For 14 films that contain indium, I ran PBE calculations in SIESTA and collected the ionisation energy, electron affinity and band gap in the table below. The crystal structures were relaxed with PBEsol beforehand, and these calculations use those geometries.

```
crystal              crystal structure                     film  ionisation energy (eV)  electron affinity (eV)  band gap (eV)
GaInS3(11-20)                      R3c                    6.4 Å                    6.05                     4.9            1.2
GaInO3(10-10)                 P6_3/mmc                   11.5 Å                    5.90                     4.8            1.1
InN(110)                   zinc blende                   10.6 Å                    5.07                     4.6            0.5
GaInN2(010)                     Pmc2_1                   17.5 Å                    4.92                     4.3            0.6
Ga2InN3(110)                         –  10 Å, In at the surface                    4.54                     4.3            0.3
Al3In2As3P2(11-20)                 R3m                    8.1 Å                    5.24                     4.0            1.3
Ga4InAs2P3(11-20)                  R3m                    7.9 Å                    5.10                     3.9            1.2
InP(110)                   zinc blende                   16.6 Å                    5.04                     3.8            1.2
AlIn4As2P3(11-20)                  R3m                    8.3 Å                    5.13                     3.8            1.3
GaInSb2(11-20)                    P3m1                    8.9 Å                    4.63                     3.6            1.0
Ga3InAs4(010)                       Cm                    8.2 Å                    5.08                     3.6            1.5
Al2Ga2InSb5(11-20)                 R3m                    4.4 Å                    4.77                     3.5            1.3
AlIn4Sb2P3(010)                    R3m                    4.3 Å                    5.11                     3.4            1.7
Sc2Al5In3N10(11-20)                  –   8 Å, Sc at the surface                    4.04                     2.2            1.8
```

There is a tendency for the band gap to be smaller where the electron affinity is larger. Al3In2As3P2(11-20) and GaInSb2(11-20) go against this: the electron affinity of Al3In2As3P2(11-20) is larger (4.0 eV against 3.6 eV), yet its band gap is larger (1.3 eV against 1.0 eV). The same happens with GaInS3(11-20) and GaInN2(010). Although GaInS3(11-20) has the larger electron affinity, 4.9 eV against 4.3 eV, its band gap of 1.2 eV is larger than that of GaInN2(010), which is 0.6 eV. Of all entries, Sc2Al5In3N10(11-20) has the largest band gap (1.8 eV), while the band gap of Ga2InN3(110) is smallest (0.3 eV).